Calculations with PET-OMat-S in UPET 0.3.1 gave the mean nearest-neighbour distance, density and formation energy of 15 crystals of two elements, which the table reports. The column of mean atomic mass is derived from the formula alone.

```
crystal,structure,mean nearest-neighbour distance (Å),density (g/cm³),mean atomic mass (u),formation energy (eV/atom)
VS,Pnma,2.3292,5.1,41.5,-0.90
AlSe,I4/mmm,2.5143,4.3,53.0,-0.54
TaFe2,P6_3/mmc,2.5043,12.5,97.5,-0.21
AlCu,Pmmn,2.5464,5.5,45.3,-0.16
Ti3In,P6_3/mmc,2.9246,5.9,64.6,-0.14
RuGe,NiAs type,2.5096,9.2,86.8,-0.11
Sn4As3,R-3m,2.8331,6.3,99.9,-0.08
Pt3As,I4/mmm,2.7139,16.9,165.0,-0.04
VAu4,I4/m,2.8336,16.3,167.8,-0.03
Mg5Zn,P-62m,3.0458,2.5,31.2,-0.01
Si5Ge3,Cmm2,2.3950,3.5,44.8,0.02
Ge3Sn5,P-43m,2.7273,5.3,101.4,0.04
Al3Ge2,P4/mbm,2.7444,4.1,45.2,0.17
TaCu,C2/m,2.5134,13.2,122.2,0.25
BSb,wurtzite,2.2799,6.0,66.3,0.39
```

Mg5Zn shows the largest mean nearest-neighbour distance in the table, 3.0458 Å. The smallest mean nearest-neighbour distance, 2.2799 Å, belongs to BSb. The mean atomic mass and the mean nearest-neighbour distance appear unrelated in these data.